On the mean nearest-neighbour distance and formation energy of crystals of space group I-4

The following table lists 9 crystals of space group I-4 together with their mean nearest-neighbour distance and formation energy, values that were obtained from PET-OMat-S calculations carried out in UPET.

```
crystal	mean nearest-neighbour distance (Å)	formation energy (eV/atom)
ZnBeGe2N4	1.85	-0.43
InAu2BS4	2.17	-0.20
Li2AlInTe4	2.71	-0.69
CaLa4CdSe8	2.95	-1.78
CaLa4HgSe8	2.97	-1.71
GaPSe4	2.28	-0.29
CaLa4ZnSe8	2.87	-1.75
Al2HgS4	2.32	-0.83
ZnAlCdAgS4	2.36	-0.75
```

As a rough tendency, rather than a strict rule, the mean nearest-neighbour distance is smaller for those crystals whose formation energy is higher. Li2AlInTe4 runs against this tendency: its formation energy of -0.69 eV/atom is higher than that of Al2HgS4 (-0.83 eV/atom), yet its mean nearest-neighbour distance, 2.71 Å, is larger than the 2.32 Å found for Al2HgS4. The highest formation energy in the table is found for InAu2BS4, namely -0.20 eV/atom, and the lowest for CaLa4CdSe8, namely -1.78 eV/atom.

It should be kept in mind that such calculations do not establish whether every one of these crystals can be synthesised, and some are known only as hypothetical structures.